**Crystals of space group R3 that contain sulfur and their computed shear modulus, Poisson's ratio, effective electron mass and lattice parameter a**

Below are shear modulus, Poisson's ratio, effective electron mass and lattice parameter a of 7 crystals of space group R3 that contain sulfur. They come from PBEsol calculations run in the unnamed plane-wave code.

```
crystal    shear modulus (GPa)  Poisson's ratio  electron mass (mₑ)   a (Å)
Ni3SO6                      74             0.31                3.49  4.8731
Al2GaInS6                   42             0.30                0.15  6.1845
AlGa2InS6                   35             0.33                0.11  6.2099
AlGaIn2S6                   32             0.34                0.11  6.3241
AlIn3S6                     30             0.34                0.10  6.4359
Zn6Se5S                     29             0.31                0.11  6.8303
Mg6Se5S                     15             0.36                0.20  7.2529
```

For the shear modulus, Mg6Se5S marks the low end of the table and Ni3SO6 the high end. The order by the shear modulus is the exact reverse of the order by the lattice parameter a.